We calculated the Debye temperature and mean nearest-neighbour distance of 10 crystals of space group I-4 with SevenNet-0 in SevenNet and give the results in the table. Unlike the other columns, the mean atomic mass comes from the formula, not from the calculations.

\begin{tabular}{lrrr}
\hline
crystal & elastic Debye temperature (K) & mean atomic mass (u) & mean nearest-neighbour distance (Å) \\
\hline
BeMoO4 & 387.39 & 28 & 1.653 \\
ZnAgPO4 & 276.63 & 38 & 1.741 \\
ZnAgAsO4 & 252.16 & 45 & 1.864 \\
Lu2NbVO8 & 326.05 & 52 & 1.905 \\
La2NbVO8 & 347.80 & 46 & 1.933 \\
Ca2WTeO8 & 278.02 & 43 & 1.949 \\
ZnAgSbO4 & 213.73 & 51 & 1.993 \\
ZnAlGaSe4 & 239.68 & 68 & 2.445 \\
In5As4P & 204.10 & 90 & 2.629 \\
ZnCdSi2Bi4 & 98.49 & 134 & 2.764 \\
\hline
\end{tabular}

As a tendency, the crystals with the higher Debye temperatures are those with the smaller mean nearest-neighbour distances, with some exceptions. This does not hold for La2NbVO8 against ZnAgPO4. With 347.80 K its Debye temperature is higher than the 276.63 K of ZnAgPO4, but its mean nearest-neighbour distance is larger: 1.933 Å compared with 1.741 Å. The tendency also breaks for Ca2WTeO8 and ZnAgAsO4. The Debye temperature is higher for Ca2WTeO8 (278.02 K) than for ZnAgAsO4 (252.16 K), yet the mean nearest-neighbour distance is larger for Ca2WTeO8 (1.949 Å) than for ZnAgAsO4 (1.864 Å). Down the group, the Debye temperature drops step by step: ZnAgPO4 276.63 K, ZnAgAsO4 252.16 K, ZnAgSbO4 213.73 K. Split by whether they contain oxygen, the crystals give mean Debye temperatures of 297.40 K (the 7 that do) and 180.76 K (the rest). The Debye temperature ranges from 98.49 K for ZnCdSi2Bi4 up to 387.39 K for BeMoO4.